## Volume per atom and density for crystals that contain molybdenum

We calculated the volume per atom and density for 14 crystals that contain molybdenum with rev-vdW-DF2 in CP2K 2026.2, and the results are listed below. Unlike the other columns, the mean atomic mass is not calculated from the crystal structure but from the formula alone.

| crystal | structure | volume per atom (Å³) | density (g/cm³) | mean atomic mass (u) |
|---|---|---|---|---|
| NbMo3S8 | P-6m2 | 18.146 | 4.9 | 53.1 |
| TiMoSi4 | F222 | 13.929 | 5.1 | 42.7 |
| WMoO6 | Imma | 14.115 | 5.5 | 47.0 |
| MoSn3Se8 | P-3m1 | 25.505 | 5.9 | 90.3 |
| Nb2MoSnSe8 | Pmm2 | 23.332 | 6.1 | 86.0 |
| HfTiMo2Si8 | P2 | 14.437 | 6.2 | 53.6 |
| NbW2MoS8 | Pmm2 | 18.134 | 6.2 | 67.8 |
| TiMoTe3Se | P3m1 | 26.104 | 6.4 | 100.9 |
| W3MoS8 | P-6m2 | 17.927 | 7.0 | 75.3 |
| WMo3Te6Se2 | Cm | 25.525 | 7.6 | 116.3 |
| W3MoSe8 | P-6m2 | 21.070 | 8.4 | 106.6 |
| W3MoTe8 | P-6m2 | 26.751 | 8.6 | 139.0 |
| W3MoO8 | P-6m2 | 11.351 | 9.5 | 64.6 |
| WMo | CsCl type | 15.857 | 14.6 | 139.9 |

Crystals with a higher density mostly have a higher mean atomic mass as well. Here is one case that does not fit: the density is 9.5 g/cm³ for W3MoO8 and 6.4 g/cm³ for TiMoTe3Se, while the mean atomic mass is 64.6 u for W3MoO8 and 100.9 u for TiMoTe3Se, so W3MoO8 has the lower mean atomic mass of the two.

Although its atoms are heavier, TiMoTe3Se is less dense than W3MoO8. The reason is the volume per atom: 26.104 Å³ for TiMoTe3Se against 11.351 Å³ for W3MoO8. Since density is mean atomic mass over volume per atom, that is all there is to it. Likewise, HfTiMo2Si8 has a higher density than MoSn3Se8 (6.2 g/cm³ and 5.9 g/cm³), and still its mean atomic mass (53.6 u) is lower than that of MoSn3Se8 (90.3 u). Why is MoSn3Se8 the less dense of the two, even though its atoms are heavier? Each atom takes up more room: 25.505 Å³ against 14.437 Å³ for HfTiMo2Si8. Density is the mean atomic mass divided by the volume per atom, so the extra room more than makes up for the extra mass. Averaged over the 8 crystals that contain tungsten, the density is 8.4 g/cm³. Over all the others, it is 5.8 g/cm³.